Below you'll find formation energy, volume per atom and density of 13 crystals that contain lanthanum, as calculated with SevenNet-0 in SevenNet.

| crystal | formation energy (eV/atom) | volume per atom (Å³) | density (g/cm³) |
|---|---|---|---|
| LaCuTe2 (R-3m) | -0.850 | 28.5 | 6.7 |
| LaMgGa (P-6m2) | -0.431 | 25.5 | 5.0 |
| LaInO (P4/nmm) | -2.169 | 24.0 | 6.2 |
| LaPd2Ge2 (I4/mmm) | -0.879 | 19.9 | 8.3 |
| LaAl3Cu (I4mm) | -0.504 | 19.8 | 4.8 |
| LaTaPb2O6 (Amm2) | -2.304 | 18.5 | 7.5 |
| Ba2LaTaO6 (Amm2) | -3.025 | 18.2 | 6.3 |
| LaC2 (I4/mmm) | -0.257 | 17.1 | 5.3 |
| LaNbPb2O6 (P4/mmm) | -1.940 | 16.5 | 7.5 |
| La2YScO6 (P-3m1) | -3.192 | 16.5 | 5.1 |
| LaNbO4 (Cmmm) | -2.917 | 15.3 | 5.4 |
| La3Y3TaNbO14 (P1) | -3.383 | 14.4 | 6.2 |
| LaTaO4 (P2_1/c) | -3.297 | 14.0 | 7.6 |

Crystals with a higher formation energy mostly have a larger volume per atom as well, though not in every case. LaC2 goes against this: its formation energy is higher than that of LaInO (-0.257 eV/atom against -2.169 eV/atom), yet its volume per atom is smaller, 17.1 Å³ against 24.0 Å³. Mean volume per atom: 17.2 Å³ for the 8 crystals that contain oxygen, 22.2 Å³ for all the others.